For 20 crystals of space group R-3m, the mean nearest-neighbour distance, density and formation energy given here were computed with PBE, using VASP. The column of mean atomic masses is derived from the formulas and is independent of the calculations.

| crystal | mean atomic mass (u) | mean nearest-neighbour distance (Å) | density (g/cm³) | formation energy (eV/atom) |
|---|---|---|---|---|
| Ta8C5 | 115.97 | 2.190 | 14.55 | -0.596 |
| NiAu | 127.83 | 2.689 | 14.48 | 0.166 |
| TaNbMn2Ru4 | 98.50 | 2.681 | 11.01 | -0.208 |
| Fe4Pd3 | 77.52 | 2.532 | 9.36 | 0.038 |
| HgPb3Se4 | 142.26 | 3.040 | 8.27 | -0.425 |
| Zr2FeCo3 | 69.18 | 2.555 | 8.25 | -0.322 |
| GeSb2Te4 | 118.08 | 3.022 | 6.45 | 0.007 |
| Zn6AlSb | 67.63 | 2.673 | 6.17 | 0.108 |
| MgSiSb2 | 73.98 | 2.853 | 5.03 | 0.072 |
| KPd2O3 | 49.99 | 2.158 | 4.81 | -0.828 |
| NaSbSe2 | 75.67 | 2.947 | 4.74 | -0.640 |
| ScAgF4 | 38.14 | 2.177 | 4.63 | -2.884 |
| CuScO2 | 35.12 | 1.918 | 4.45 | -2.384 |
| Na2Sn2O3 | 47.34 | 2.285 | 4.18 | -1.357 |
| Al2CoB6 | 19.75 | 1.929 | 3.96 | -0.028 |
| Mg3ZnSi2O8 | 23.03 | 1.797 | 3.92 | -2.560 |
| Cs4NbGaBr12 | 91.84 | 2.808 | 3.88 | -1.402 |
| Li7Ag2N3 | 25.53 | 2.057 | 3.59 | -0.259 |
| Si4Sn | 46.21 | 2.411 | 3.30 | 0.125 |
| Na2BrCl | 40.33 | 2.904 | 2.67 | -1.735 |

Of the crystals in the table, Ta8C5 has the highest density, at 14.55 g/cm³, and Na2BrCl has the lowest, at 2.67 g/cm³. As a rule, though with exceptions, a crystal whose density is higher also has a higher mean atomic mass.

Not every pair follows it, however. For KPd2O3 the density is 4.81 g/cm³ and for Cs4NbGaBr12 it is 3.88 g/cm³, so KPd2O3 has the higher density, but its mean atomic mass of 49.99 u is lower than the 91.84 u found for Cs4NbGaBr12. Although the atoms of Cs4NbGaBr12 are heavier, it is the less dense of the two because they take up more room, with a volume per atom of 39.3 Å³ against 17.2 Å³ for KPd2O3. Al2CoB6 is also an exception when set beside Na2BrCl, because its density of 3.96 g/cm³ is higher than the 2.67 g/cm³ of Na2BrCl while its mean atomic mass of 19.75 u is lower than the 40.33 u of Na2BrCl. The atoms of Na2BrCl are heavier than those of Al2CoB6, yet Na2BrCl is less dense. The explanation is the volume per atom, which is 25.1 Å³ for Na2BrCl and only 8.3 Å³ for Al2CoB6. Although Mg3ZnSi2O8 and Cs4NbGaBr12 are almost equal in density (3.92 g/cm³ and 3.88 g/cm³), they differ markedly in mean atomic mass (23.03 u and 91.84 u).